## A table of point defects in crystals that contain sulfur and their density of states near the Fermi level, defect formation energy and maximum shift of a host atom

The table lists 18 point defects in crystals that contain sulfur. For each one it gives the density of states near the Fermi level, defect formation energy and maximum shift of a host atom. All values were calculated with rev-vdW-DF2 in VASP 6.6.1.

<table>
<tr><th>crystal</th><th>crystal structure</th><th>defect</th><th>DOS within 0.4 eV of the Fermi level (states/eV per atom)</th><th>defect formation energy (eV)</th><th>max. shift of a host atom (Å)</th></tr>
<tr><td>TaWSe3S</td><td>P3m1</td><td>Ta vacancy, cell of 23 atoms</td><td>0.299</td><td>4.29</td><td>0.152</td></tr>
<tr><td>VMoS4</td><td>P-6m2</td><td>V vacancy, cell of 23 atoms</td><td>0.258</td><td>4.74</td><td>0.592</td></tr>
<tr><td>TaMoSeS3</td><td>P3m1</td><td>S-on-Ta antisite, cell of 24 atoms</td><td>0.156</td><td>4.16</td><td>0.260</td></tr>
<tr><td>TiWSe2S2</td><td>P-6m2</td><td>Ti vacancy, cell of 23 atoms</td><td>0.189</td><td>4.39</td><td>0.990</td></tr>
<tr><td>PtSeS</td><td>P-3m1</td><td>Se-on-S antisite, cell of 24 atoms</td><td>0.246</td><td>0.11</td><td>0.097</td></tr>
<tr><td>TiPtS4</td><td>P-3m1</td><td>Pt interstitial, cell of 25 atoms</td><td>0.365</td><td>0.83</td><td>0.182</td></tr>
<tr><td>TaWSe2S2</td><td>P3m1</td><td>W vacancy, cell of 23 atoms</td><td>0.649</td><td>5.00</td><td>0.116</td></tr>
<tr><td>ZrPtSe2S2</td><td>P3m1</td><td>Se-on-S antisite (next to 3 Zr), cell of 24 atoms</td><td>0.145</td><td>0.53</td><td>0.031</td></tr>
<tr><td>TiMoSe2S2</td><td>P3m1</td><td>F interstitial, cell of 25 atoms</td><td>0.229</td><td>−2.47</td><td>0.750</td></tr>
<tr><td>TaMo3Se4S4</td><td>P3m1</td><td>Se vacancy (site 1 of 4), cell of 35 atoms</td><td>0.242</td><td>2.82</td><td>0.049</td></tr>
<tr><td>TiMo3S8</td><td>P-6m2</td><td>S vacancy (site 4 of 4), cell of 35 atoms</td><td>0.204</td><td>3.28</td><td>0.082</td></tr>
<tr><td>TiPtSe2S2</td><td>P-3m1</td><td>Pt-on-Ti antisite, cell of 24 atoms</td><td>0.364</td><td>3.47</td><td>0.194</td></tr>
<tr><td>NbW3Se6S2</td><td>P3m1</td><td>Se vacancy (site 5 of 6), cell of 35 atoms</td><td>0.280</td><td>3.21</td><td>0.049</td></tr>
<tr><td>TaPtSnS6</td><td>P3m1</td><td>Sn vacancy, cell of 35 atoms</td><td>0.223</td><td>3.04</td><td>1.103</td></tr>
<tr><td>NiPtS2</td><td>R3m</td><td>Ni-on-S antisite (next to 3 Ni), cell of 28 atoms</td><td>0.598</td><td>2.17</td><td>0.206</td></tr>
<tr><td>NbMoSe3S</td><td>P3m1</td><td>Nb vacancy, cell of 23 atoms</td><td>0.255</td><td>3.93</td><td>0.065</td></tr>
<tr><td>Pt2TeSeS2</td><td>P3m1</td><td>Se-on-Te antisite, cell of 24 atoms</td><td>0.248</td><td>−0.16</td><td>0.100</td></tr>
<tr><td>ZrHfTe2S2</td><td>Pm</td><td>H interstitial, cell of 25 atoms</td><td>0.315</td><td>0.86</td><td>0.155</td></tr>
</table>

The maximum shift of a host atom ranges from 0.031 Å for the Se-on-S antisite in ZrPtSe2S2 up to 1.103 Å for the Sn vacancy in TaPtSnS6. The defect formation energy and the maximum shift of a host atom show no clear link in this table.

Two points about the defects. They are neutral, and their energies are for atoms exchanged with the pure elements.